Here are the calculated outward shift of the neighbours and defect formation energy for 10 point defects in crystals that contain phosphorus, obtained with PBEsol in VASP 6.6.1.

```
crystal     crystal structure                                               defect  mean outward shift of neighbours (Å)  defect formation energy (eV)
GaB4P5                     Cm            P vacancy (site 1 of 5), cell of 29 atoms                                  0.26                           5.2
YZnCuP2                  P3m1  P vacancy (next to 1 Cu and 3 Zn), cell of 29 atoms                                 −0.23                           2.6
Ga3As2P                  P3m1     P-on-Ga antisite (site 2 of 6), cell of 36 atoms                                  0.05                           2.6
ZrCuSiP                P4/nmm                         Si vacancy, cell of 31 atoms                                  0.00                           2.1
B3SbAsP                  P3m1   B vacancy (next to 1 As and 3 P), cell of 23 atoms                                  0.04                           2.0
TaP4                     C2/c   P vacancy (next to 3 P and 1 Ta), cell of 29 atoms                                 −0.05                           2.0
Al4Ga2As5P               P3m1    As-on-Ga antisite (site 1 of 2), cell of 36 atoms                                  0.13                           2.0
AlInSbP                 P-4m2                  In-on-Sb antisite, cell of 32 atoms                                  0.01                           1.5
Al2GaAsP2                Imm2                   As-on-P antisite, cell of 30 atoms                                  0.06                           0.3
CaFe2AsP                 I4mm                   P-on-As antisite, cell of 25 atoms                                 −0.04                          −0.8
```

In this table the defect formation energy and the outward shift of the neighbours show no clear relation. The outward shift of the neighbours is largest for the P vacancy in GaB4P5 (0.26 Å) and smallest for the P vacancy in YZnCuP2 (−0.23 Å). These are neutral defects. The reference for the exchanged atoms is the pure elements.